# Elemental crystals: maximum zone-centre phonon frequency without LO shift, elastic constant C13 and elastic constant C33

Below are 6 elemental crystals with their maximum zone-centre phonon frequency without LO shift, elastic constant C13 and elastic constant C33, calculated with PET-OMAD-S using UPET.

```
crystal  structure  max. phonon at Γ, no LO shift (cm⁻¹)  C13 (GPa)  C33 (GPa)
Se          P3_221                                   198      27.89      68.45
Te          P3_221                                   133      27.60      84.18
Zr             hcp                                   161      64.92     155.71
Rh             hcp                                   244     216.71     477.12
Ag        P6_3/mmc                                   176      77.39     187.48
Na             hcp                                   135       4.11      15.82
```

The highest elastic constant C13 belongs to Rh (216.71 GPa), the lowest elastic constant C13 to Na (4.11 GPa). As a rule, a higher elastic constant C33 comes with a higher elastic constant C13 here, with some exceptions. The tendency does not hold for Te and Se. With 84.18 GPa, Te has a higher elastic constant C33 than Se (68.45 GPa), while its elastic constant C13, 27.60 GPa, is lower than that of Se (27.89 GPa).